## Table of net spin moments per atom for crystals that contain iron

For 11 crystals that contain iron, we calculated the net spin moments per atom with HSE03, using the unnamed code. The results are collected in the table below. All structures were first relaxed with PBEsol and then used as they were. Keep in mind that the mean atomic mass comes from the formula alone, not from the calculations.

```
crystal             mean atomic mass (u)  net moment per atom (μB)
LaLuFe2O6 (R32)                    52.16                       1.0
MgFeO2 (R-3m)                      28.04                       1.0
GaFe2BiO6 (R3)                     48.64                       0.6
Fe3O4 (Fd-3m)                      33.08                       1.3
FeNiPd2 (P4/mmm)                   81.84                       1.3
Fe2O3 (R-3c)                       31.94                       0.4
BaSrFeBiO6 (F-43m)                 58.58                       0.3
FeCu2SnSe4 (I-42m)                 77.19                       0.0
LiFeO2 (R-3m)                      23.70                       0.2
AlFeO3 (R32)                       26.16                       0.0
FeBO3 (R-3c)                       22.93                       1.0
```

The mean atomic mass does not follow the net spin moment per atom in any clear way in this set.